Results for crystals that contain sulfur: formation energy and minimum direct gap

The following table contains calculated formation energy and minimum direct gap for 15 crystals that contain sulfur. The calculations were done with PBEsol in Quantum ESPRESSO. Unlike the other columns, the mean atomic mass was not calculated but obtained from the formula.

| crystal | formation energy (eV/atom) | mean atomic mass (u) | minimum direct gap (eV) |
|---|---|---|---|
| K3AsS4 (I-42m) | −0.7670 | 40.06 | 2.18 |
| Mg6TeSe3S2 (C2) | −1.2029 | 47.87 | 2.31 |
| Ti2AlTlS6 (Pmm2) | −0.8890 | 51.95 | 0.95 |
| MgGeSeS (R3m) | −0.7681 | 51.99 | 1.07 |
| Zn4CdS5 (I-4m2) | −0.7759 | 53.42 | 1.71 |
| CaAlSbS (R3m) | −0.9672 | 55.22 | 1.59 |
| Be3HgSe2S2 (R3m) | −0.6565 | 56.21 | 0.44 |
| NaLiTa2S6 (Amm2) | −0.8637 | 58.42 | 1.51 |
| CsAg2PS4 (I-42m) | −0.4786 | 63.48 | 1.77 |
| Zn2Cd5S7 (R3m) | −0.6584 | 65.52 | 1.07 |
| ZnCd3S4 (P3m1) | −0.6531 | 66.36 | 1.13 |
| Rb2S (P6_3/mmc) | −0.9773 | 67.67 | 2.06 |
| ZnCd2Hg2S5 (Imm2) | −0.4734 | 85.17 | 0.36 |
| Cd6Te5S (P-4m2) | −0.3944 | 112.04 | 0.54 |
| BiSbTe2S (Pm) | −0.1862 | 123.60 | 0.27 |

Crystals with a larger minimum direct gap tend to have a lower formation energy, although the trend is not without exceptions. The tendency does not hold for CsAg2PS4 and Ti2AlTlS6. The minimum direct gap of CsAg2PS4 is larger (1.77 eV, against 0.95 eV for Ti2AlTlS6). Its formation energy is higher (−0.4786 eV/atom, against −0.8890 eV/atom). Likewise, K3AsS4 does not follow the trend when compared with CaAlSbS. With a minimum direct gap of 2.18 eV, K3AsS4 exceeds the 1.59 eV of CaAlSbS, while its formation energy (−0.7670 eV/atom) is higher than the −0.9672 eV/atom found for CaAlSbS. I obtain the highest formation energy for BiSbTe2S, with −0.1862 eV/atom, and the lowest for Mg6TeSe3S2, with −1.2029 eV/atom. I should add that these results say nothing about whether each crystal can actually be made. Some have not been made and exist only on paper.